**Calculated mean nearest-neighbour distance and density for crystals that contain silicon**

The table below gives the mean nearest-neighbour distance and density for 18 crystals that contain silicon. All numbers come from PBEsol calculations run in the unnamed code.

| crystal | structure | mean nearest-neighbour distance (Å) | density (g/cm³) |
|---|---|---|---|
| Pt2Si | antifluorite | 2.459 | 15.17 |
| HfMoSi | P3m1 | 2.528 | 9.67 |
| TaWSi4 | F222 | 2.531 | 9.52 |
| TaCo2Si2 | I4/mmm | 2.313 | 9.51 |
| HfNiSi | half-Heusler | 2.480 | 9.37 |
| Hf3WSi8 | Amm2 | 2.536 | 8.51 |
| WSiC2 | I-42d | 1.927 | 8.46 |
| TiPdSi | P4/nmm | 2.569 | 6.64 |
| Ba3SiO5 | I4/mcm | 2.109 | 5.91 |
| Ti6Si2Ge | P-62m | 2.576 | 4.95 |
| VSi2 | Cmcm | 2.447 | 4.66 |
| Ge2SiN4 | Pm | 1.786 | 4.65 |
| CdCu2SiS4 | Pmn2_1 | 2.224 | 4.40 |
| Si2C | C2/m | 1.912 | 3.26 |
| SiC | C2/c | 1.770 | 3.26 |
| SiC | P6_3mc | 1.885 | 3.22 |
| Si5GeP8 | Pm | 2.237 | 2.76 |
| Si3GeO8 | C2 | 1.632 | 2.68 |

Pt2Si has a density of 15.17 g/cm³. This is the highest density in the table. Si3GeO8 has the lowest density, at 2.68 g/cm³. In most cases, a larger mean nearest-neighbour distance goes with a higher density. Comparing Ti6Si2Ge and Pt2Si shows an exception. The mean nearest-neighbour distance is larger for Ti6Si2Ge (2.576 Å) than for Pt2Si (2.459 Å). The density, however, is lower for Ti6Si2Ge (4.95 g/cm³) than for Pt2Si (15.17 g/cm³). WSiC2 has a mean nearest-neighbour distance of 1.927 Å, and Si2C has 1.912 Å. These are nearly the same. Their values of density, 8.46 g/cm³ and 3.26 g/cm³, are clearly different. I split the table into two groups. The 4 crystals that contain germanium have a mean density of 3.76 g/cm³. For the rest, the mean is 7.25 g/cm³.